The table below lists the calculated band gap and mean nearest-neighbour distance of 15 crystals of space group C2/m. All values were obtained with vdW-DF-C09 in SIESTA 5.4.2.

```
crystal     band gap (eV)  mean nearest-neighbour distance (Å)
CoNi3Si8             0.00                               2.3194
InSbSe3              0.00                               2.7864
ZrPtSe2S2            0.00                               2.5068
NbVNi6               0.00                               2.4784
TiSn2Se2S4           0.00                               2.5525
NbMoS4               0.00                               2.4259
BiSbTe4              0.00                               3.1102
Ni2Cu5               0.00                               2.4811
HfPtSe4              0.00                               2.5853
IrRu                 0.00                               2.6574
AlBP2                0.00                               2.0480
AlBAs2               0.00                               2.1282
AlBSb2               0.00                               2.2527
Sr2ZrHfN4            0.15                               2.3419
Sn3Se2S4             0.62                               2.6331
```

- The spread in mean nearest-neighbour distance is bounded by AlBP2, at 2.0480 Å, and BiSbTe4, at 3.1102 Å.
- Knowing the band gap of one of these crystals says little about its mean nearest-neighbour distance.
- The mean nearest-neighbour distance increases without interruption in the series AlBP2 2.0480 Å, AlBAs2 2.1282 Å, AlBSb2 2.2527 Å, in which one element descends through its group.